The following table reports calculated values of the minimum direct gaps for 7 crystals of space group Fm-3m that contain oxygen, obtained at the WC level in GPAW. The crystal structures used here had previously been relaxed with PBEsol. The mean atomic mass requires no calculation, since it is fixed by the formula of each crystal.

| crystal | minimum direct gap (eV) | mean atomic mass (u) |
|---|---|---|
| BaSrTi2O6 | 1.82 | 41.7 |
| BaCaTi2O6 | 1.84 | 36.9 |
| BaTi2PbO6 | 1.91 | 53.6 |
| NaLaZr2O6 | 2.70 | 44.0 |
| Ba2ZnWO6 | 3.12 | 62.0 |
| Ba2SrSO6 | 3.66 | 49.0 |
| Ba2TaGaO6 | 3.91 | 62.1 |

BaSrTi2O6 has the smallest minimum direct gap in the table, 1.82 eV, whereas that of Ba2TaGaO6, 3.91 eV, is the largest. On the whole, the minimum direct gap and the mean atomic mass rise together: where the minimum direct gap is larger, the mean atomic mass is usually higher too.

One pair that goes against it is BaCaTi2O6 and BaSrTi2O6. Although BaCaTi2O6 has the larger minimum direct gap, 1.84 eV compared with 1.82 eV, its mean atomic mass of 36.9 u is lower than the 41.7 u of BaSrTi2O6. Averaged over the 3 crystals that contain titanium, the minimum direct gap is 1.86 eV, while the other crystals average 3.35 eV.